# Transverse speed of sound, Young's modulus and maximum zone-centre phonon frequency without LO shift across crystals of four elements

For 14 crystals of four elements we have calculated the transverse speed of sound, Young's modulus and maximum zone-centre phonon frequency without LO shift with LDA, and the runs were done in GPAW. The results are tabulated below.

\begin{tabular}{lrrrr}
\hline
crystal & structure & transverse speed of sound (km/s) & Young's modulus (GPa) & max. phonon at Γ, no LO shift (cm⁻¹) \\
\hline
ZnHgTeSe & R3m & 1.6 & 48.7 & 182 \\
Ba2AgAuBi2 & P-6m2 & 1.7 & 66.6 & 137 \\
ZnCdSeS & P3m1 & 2.1 & 62.0 & 290 \\
In4SbAs2P & P-42m & 2.2 & 69.6 & 294 \\
AlGaIn2Sb4 & P-42m & 2.2 & 67.7 & 305 \\
BeGaAgS3 & P-1 & 2.3 & 57.9 & 636 \\
GaTlAsP & R3m & 2.3 & 87.9 & 347 \\
AlIn2As2P & Cm & 2.6 & 88.8 & 416 \\
AlGaSbAs & P3m1 & 2.7 & 91.1 & 331 \\
SrScGeH & P-6m2 & 2.7 & 82.4 & 866 \\
Ga4SbAs2P & P-42m & 2.8 & 106.8 & 340 \\
TaMnAlIr & F-43m & 3.1 & 333.6 & 316 \\
Ba2TaAsO6 & Fm-3m & 3.3 & 211.8 & 793 \\
YScAlN3 & P3m1 & 5.1 & 330.3 & 675 \\
\hline
\end{tabular}

Taken across the table, the crystals with the higher Young's modulus mostly show the higher transverse speed of sound too. It does not hold for Ba2AgAuBi2 against BeGaAgS3: Young's modulus 66.6 GPa against 57.9 GPa, but transverse speed of sound 1.7 km/s against 2.3 km/s, so the transverse speed of sound of Ba2AgAuBi2 is lower. Taking only the 5 crystals that contain aluminium gives a mean Young's modulus of 182.3 GPa. The rest of the table gives 88.2 GPa.